We calculated elastic constant C11 and estimated Vickers hardness for 6 crystals that contain indium. The method was PBE+D3 and the program was SIESTA 5.4.2. The results are collected in the table below.

| crystal | structure | C11 (GPa) | estimated Vickers hardness (GPa) |
|---|---|---|---|
| InSb | zinc blende | 57.4 | 3 |
| AlIn2Sb3 | I-4m2 | 81.3 | 3 |
| InN | wurtzite | 183.1 | 7 |
| InP | zinc blende | 86.4 | 5 |
| AlInAs2 | P-4m2 | 112.9 | 5 |
| AlIn2N3 | I-4m2 | 249.0 | 9 |

The elastic constant C11 and the estimated Vickers hardness tend to move together. A crystal with a higher elastic constant C11 usually has a higher estimated Vickers hardness as well.